For 9 crystals that contain sulfur, the band gaps given here were obtained from HSE06 calculations carried out with PySCF. The geometries were taken from an earlier relaxation with PBE+D3(BJ). The mean atomic mass is fixed by the formula of each crystal and is therefore not a calculated quantity.

| crystal | band gap (eV) | mean atomic mass (u) |
|---|---|---|
| MoSnS4 (P-6m2) | 0.5 | 57.1 |
| Bi2Te2S (R-3m) | 0.5 | 141.0 |
| GeS2 (I-42d) | 3.3 | 45.6 |
| CdS (wurtzite) | 1.9 | 72.2 |
| TiS3 (P2_1/m) | 1.1 | 36.0 |
| PtSnS4 (P2/m) | 1.3 | 73.7 |
| AlPTe2S2 (C2) | 1.1 | 62.9 |
| WSeS (P-3m1) | 1.2 | 98.3 |
| WMoS4 (P-6m2) | 1.3 | 68.0 |

The band gap and the mean atomic mass show no clear relation to each other in this table.